# Density and volume per atom for a set of crystals that contain niobium

The table lists density and volume per atom for 7 crystals that contain niobium, calculated with r2SCAN+D3(BJ)-ATM+SOC in the unnamed plane-wave code.

| crystal | structure | density (g/cm³) | volume per atom (Å³) |
|---|---|---|---|
| NbGe2 | I4/mmm | 8.2 | 16.1 |
| TaNb2N3 | R32 | 10.5 | 10.8 |
| Nb4CN2 | I-4m2 | 8.1 | 12.1 |
| NbN | WC type | 8.2 | 10.8 |
| NbAs | I4_1md | 8.0 | 17.4 |
| Nb2Pd | P4/nmm | 9.6 | 16.8 |
| Ta2NbN3 | R32 | 12.8 | 10.7 |

NbAs has the largest volume per atom, at 17.4 Å³. Ta2NbN3 has the smallest, at 10.7 Å³. Where the density is higher, the volume per atom is usually smaller.

The tendency does not hold for Nb2Pd compared with Nb4CN2. With density values of 9.6 g/cm³ and 8.1 g/cm³, their volumes per atom are 16.8 Å³ and 12.1 Å³, so the volume per atom of Nb2Pd is larger. Density is mean atomic mass over volume per atom. For Nb2Pd the mean atomic mass is 97.41 u, for Nb4CN2 it is 58.81 u. That gap is large enough that Nb2Pd is denser despite its larger volume per atom. The density of NbGe2 (8.2 g/cm³) is close to that of Nb4CN2 (8.1 g/cm³), while their volumes per atom are 16.1 Å³ and 12.1 Å³.